Listed here are 11 crystals of space group P3m1 that contain selenium together with their density, lattice parameter a and formation energy. The calculations used TPSS as implemented in VASP. The mean atomic mass is not a calculated result. It follows from the formula.

```
crystal    mean atomic mass (u)  density (g/cm³)  a (Å)  formation energy (eV/atom)
Mg2SeS                    39.91            2.672  4.150                      -1.418
Zn2SeS                    60.45            4.658  3.931                      -0.713
Cd2SeS                    83.96            4.992  4.298                      -0.602
Cd3TeSeS                  95.98            5.232  4.413                      -0.510
MgCd2Se2S                 73.19            5.644  3.930                      -0.815
Pb2SeS                   131.36            6.291  5.114                      -0.473
ZnHgSe2                  105.98            6.603  4.203                      -0.395
MgPb2Se2S                104.78            6.822  4.128                      -0.832
InAuTeSe                 129.59            6.833  4.465                      -0.123
Hg2SeS                   128.05            7.348  4.343                      -0.136
Hg3TeSeS                 140.07            7.404  4.459                      -0.114
```

The formation energy is highest for Hg3TeSeS and lowest for Mg2SeS, at -0.114 eV/atom and -1.418 eV/atom respectively. Crystals with a higher mean atomic mass mostly have a higher formation energy as well. The trend does not hold for Pb2SeS and Hg2SeS. Although the mean atomic mass of Pb2SeS is higher (131.36 u versus 128.05 u), its formation energy is lower (-0.473 eV/atom versus -0.136 eV/atom). The series Zn2SeS -0.713 eV/atom, Cd2SeS -0.602 eV/atom, Hg2SeS -0.136 eV/atom replaces one element by the next one down its group. The formation energy grows at each step.